### Table of density of states near the Fermi level and maximum atomic spin moment for crystals of space group P3m1 that contain iridium

The table lists the density of states near the Fermi level and maximum atomic spin moment of 6 crystals of space group P3m1 that contain iridium. All values were calculated with r2SCAN in VASP. The geometries come from a prior relaxation with PBEsol.

| crystal | DOS within 0.2 eV of the Fermi level (states/eV per atom) | max. spin moment of an atom (μB) |
|---|---|---|
| Al3CoNiIr | 0.3 | 1.1 |
| CoIr | 1.1 | 2.0 |
| Al3CoIr4 | 0.5 | 1.3 |
| NiCuIr | 0.8 | 0.7 |
| Co2NiIr | 0.9 | 1.9 |
| NiIr | 1.2 | 0.7 |

The densities of states near the Fermi level and the maximum atomic spin moments of these crystals appear unrelated.